10 crystals that contain aluminium were calculated with SevenNet-l3i5 in SevenNet. The table gives their Young's modulus, minimum optical phonon frequency and formation energy.

| crystal | structure | Young's modulus (GPa) | min. optical phonon at Γ (cm⁻¹) | formation energy (eV/atom) |
|---|---|---|---|---|
| TaAlPb2O6 | Amm2 | 240.75 | 20.34 | -2.1975 |
| Al8CoCuRh2Ru4 | Cmmm | 164.41 | 98.58 | -0.7720 |
| MnAl5Co2NiPt | Pm | 147.06 | 81.42 | -0.6674 |
| TiNbAl4 | Amm2 | 112.44 | 158.56 | -0.4355 |
| AlGa4InP6 | P3m1 | 93.52 | 42.99 | -0.4022 |
| Al2GaInSbP3 | P1 | 85.21 | 70.25 | -0.3623 |
| MgZrAlRu | F-43m | 36.73 | 80.16 | -0.2807 |
| AlNiCuIr | R3m | 92.49 | 80.66 | -0.2171 |
| AlGaCu6 | Pmm2 | 88.76 | 84.55 | -0.1596 |
| AlCu6Sn | Pmm2 | 81.51 | 86.50 | -0.0986 |

Of all entries, AlCu6Sn reaches the highest formation energy (-0.0986 eV/atom), while TaAlPb2O6 has the lowest (-2.1975 eV/atom). Crystals with a higher Young's modulus mostly have a lower formation energy. Counterexample: AlNiCuIr, Young's modulus 92.49 GPa, formation energy -0.2171 eV/atom, against Al2GaInSbP3, Young's modulus 85.21 GPa, formation energy -0.3623 eV/atom. The Young's modulus is higher for AlNiCuIr, the formation energy higher.